Calculations with PBEsol in VASP provided the density and mean nearest-neighbour distance of the 15 crystals that contain silicon collected in the following table.

```
crystal       structure  density (g/cm³)  mean nearest-neighbour distance (Å)
SiGeP2O              Cc            3.192                               1.9260
Y4SiO8             C2/m            4.858                               2.0205
SiS2             P6_222            1.960                               2.1428
Co2Ni2RuSi10       R-3m            5.221                               2.2928
Al2Ni7Si2         P-6m2            6.832                               2.3159
Ni3Ru2Si10         Immm            5.340                               2.3378
Si4Sn                C2            3.415                               2.3997
Pt4Si3Ge             Pm           12.784                               2.4302
Pd4Si3Ge         Cmc2_1            8.132                               2.4408
PdRuSi2            P2_1            8.343                               2.4521
ZrHfPdPtSi2      Pmc2_1           10.921                               2.5533
Zr3CuPd3Si2       P-62m            8.195                               2.5559
CdAg2SiTe4          I-4            5.887                               2.6281
ZrHfSiSe6          P3m1            6.845                               2.6433
Hf5Si3         P6_3/mcm           11.276                               2.6938
```

The largest mean nearest-neighbour distance in the table belongs to Hf5Si3, with 2.6938 Å. The smallest mean nearest-neighbour distance is that of SiGeP2O, with 1.9260 Å. In general, the density tends to be higher where the mean nearest-neighbour distance is larger. One deviation concerns ZrHfSiSe6 and Pt4Si3Ge. The mean nearest-neighbour distance is larger for ZrHfSiSe6, at 2.6433 Å against 2.4302 Å, but the density of ZrHfSiSe6, 6.845 g/cm³, is lower than that of Pt4Si3Ge, 12.784 g/cm³.